Crystals of space group Fmm2: transverse speed of sound, formation energy and longitudinal speed of sound

The values of transverse speed of sound, formation energy and longitudinal speed of sound in the table come from MACE-MPA-0 calculations in MACE on 14 crystals of space group Fmm2. The mean atomic mass does not come from the calculations but follows from the formula.

| crystal | transverse speed of sound (km/s) | formation energy (eV/atom) | longitudinal speed of sound (km/s) | mean atomic mass (u) |
|---|---|---|---|---|
| Ca2Ti2SO5 | 3.72 | -3.00 | 6.8 | 28.79 |
| Na4Mg2SeS3 | 2.63 | -1.12 | 4.8 | 31.57 |
| TaNb7N8 | 4.43 | -1.09 | 8.5 | 58.96 |
| GaCd2AgSe2S2 | 1.76 | -0.56 | 3.7 | 78.06 |
| Ta10Si3Ge3 | 3.07 | -0.47 | 5.6 | 131.98 |
| Al8SbAs4PN2 | 2.87 | -0.46 | 6.0 | 43.52 |
| SiSnS4 | 1.92 | -0.43 | 3.3 | 45.84 |
| Ti2W2C3N | 3.58 | -0.37 | 7.0 | 64.18 |
| WMo3N4 | 4.41 | -0.34 | 8.0 | 65.96 |
| Mo10Si3Ge3 | 3.28 | -0.28 | 6.4 | 78.85 |
| TaNb7C8 | 3.18 | -0.21 | 7.3 | 57.96 |
| CoNi2PtB2 | 2.38 | -0.20 | 5.5 | 65.50 |
| Al2B2SbP3 | 3.24 | -0.12 | 6.3 | 36.28 |
| W3SiGe5 | 3.42 | -0.01 | 5.6 | 104.75 |

A higher transverse speed of sound tends to go with a higher longitudinal speed of sound in this set. One exception involves W3SiGe5 and TaNb7C8. The transverse speed of sound of W3SiGe5 is higher (3.42 km/s against 3.18 km/s), but its longitudinal speed of sound is lower (5.6 km/s against 7.3 km/s). TaNb7N8 shows the highest longitudinal speed of sound in the table (8.5 km/s), while SiSnS4 shows the lowest (3.3 km/s). Splitting the table, we find a mean longitudinal speed of sound of 4.7 km/s for the 4 crystals that contain sulfur and of 6.6 km/s for all others.